# Computed longitudinal speed of sound, transverse speed of sound, volume per atom and bulk modulus of crystals of space group Amm2

For 11 crystals of space group Amm2, the longitudinal speed of sound, transverse speed of sound, volume per atom and bulk modulus were calculated with SevenNet-0 using SevenNet 0.13.0, and the results are collected in the table.

| crystal | longitudinal speed of sound (km/s) | transverse speed of sound (km/s) | volume per atom (Å³) | bulk modulus (GPa) |
|---|---|---|---|---|
| CdSnP2 | 3.796 | 1.7 | 26.5 | 49.07 |
| CsRbCu2O4 | 3.259 | 1.6 | 21.7 | 28.81 |
| Rb2CuAuO4 | 3.087 | 1.6 | 21.4 | 29.51 |
| YTaPt2 | 3.791 | 1.5 | 19.3 | 160.01 |
| BaPb3HF7 | 3.428 | 1.7 | 18.4 | 53.52 |
| Ta2NbP3 | 5.467 | 2.9 | 16.0 | 176.37 |
| BaCaSn2O6 | 6.111 | 3.4 | 14.1 | 130.49 |
| Li2NbVO6 | 5.244 | 2.4 | 13.8 | 61.24 |
| MgZnSn4O10 | 5.974 | 3.0 | 13.6 | 133.00 |
| SrCaHf2O6 | 5.416 | 3.0 | 13.2 | 126.94 |
| ZrHfTi6N8 | 8.061 | 4.3 | 10.3 | 273.31 |

The transverse speed of sound and the longitudinal speed of sound mostly rose together: crystals with a higher transverse speed of sound generally showed a higher longitudinal speed of sound. Against this tendency, CsRbCu2O4 had a higher transverse speed of sound than YTaPt2 (1.6 km/s against 1.5 km/s) but a longitudinal speed of sound that was lower (3.259 km/s against 3.791 km/s). The highest transverse speed of sound in the table was found for ZrHfTi6N8 (4.3 km/s), the lowest transverse speed of sound for YTaPt2 (1.5 km/s). Whether all of these crystals can be made was not settled by these calculations. Some of them exist only on paper.